## Computed minimum direct gaps for crystals that contain strontium

The following table gives minimum direct gaps for 11 crystals that contain strontium. The values were obtained from HSE06@PBE calculations performed with GPAW. All calculations start from geometries previously relaxed with PBE. The mean atomic mass column follows from the formulas and is not an outcome of the calculations.

| crystal | structure | minimum direct gap (eV) | mean atomic mass (u) |
|---|---|---|---|
| BaSr2MgGe2O8 | P-3m1 | 5.47 | 44 |
| Sr3HfF10 | Pmmm | 7.69 | 45 |
| Sr2NbInO6 | Fm-3m | 5.63 | 48 |
| Sr2ZrSnO6 | P4/mbm | 4.30 | 48 |
| SrZnSn2O6 | P4/mmm | 2.57 | 49 |
| BaSrZr2O6 | Pmm2 | 5.40 | 50 |
| SrZr2PbO6 | Cm | 5.28 | 57 |
| Sr2SnS4 | Ama2 | 3.44 | 60 |
| BaSrMg4As4 | P-3m1 | 2.09 | 62 |
| Na3SrYSe4 | P-43m | 3.39 | 62 |
| Sr4Bi2O | I4/mmm | 1.62 | 112 |

As a rule, though not without exception, the crystals with a higher mean atomic mass show a smaller minimum direct gap. The tendency does not hold for BaSrZr2O6 and Sr2ZrSnO6. Although BaSrZr2O6 has a higher mean atomic mass (50 u, against 48 u for Sr2ZrSnO6), its minimum direct gap of 5.40 eV is larger than the 4.30 eV of Sr2ZrSnO6. A further exception concerns SrZr2PbO6 and SrZnSn2O6. SrZr2PbO6 has the higher mean atomic mass (57 u against 49 u), yet its minimum direct gap (5.28 eV) is larger than that of SrZnSn2O6 (2.57 eV). In terms of minimum direct gap, Sr3HfF10 (7.69 eV) and Sr4Bi2O (1.62 eV) mark the two ends of the range.